## Band gap and effective electron mass of crystals that contain oxygen

We calculated the band gap and effective electron mass of 13 crystals that contain oxygen with r2SCAN. The calculations were run in GPAW 26.7.0. The results are in the table. We did not calculate the mean atomic mass. It comes directly from the formula of each crystal.

```
crystal     structure  band gap (eV)  electron mass (mₑ)  mean atomic mass (u)
LuScSi2O7        C2/c            5.0                2.97                 35.28
NaScW2O8          I-4            3.7                2.18                 46.97
HfTi2SiO8          Pm            2.2                1.24                 35.86
TiSi2SnO8        P3m1            4.3                1.14                 29.23
Ba2SrTi3O9       Amm2            2.4                0.73                 43.32
Sr3ZrTi2O9     P4/mmm            2.2                0.69                 39.59
KLaHfTiO6       F-43m            2.9                0.67                 50.04
Si3GeO8          P3m1            5.5                0.59                 23.74
Ca5ZnO6         P-6m2            2.7                0.49                 30.15
SiGeN2O          P2_1            4.5                0.43                 28.95
LuYO3        P6_3/mmc            3.6                0.41                 62.37
ZnAlInO4         Imma            2.8                0.28                 38.74
ZnCdSiGeO6         R3            3.2                0.28                 37.45
```

3 crystals in the table contain zinc. Their mean effective electron mass is 0.35 mₑ. The other crystals have a mean effective electron mass of 1.10 mₑ. We see no clear link between the band gap and the effective electron mass here.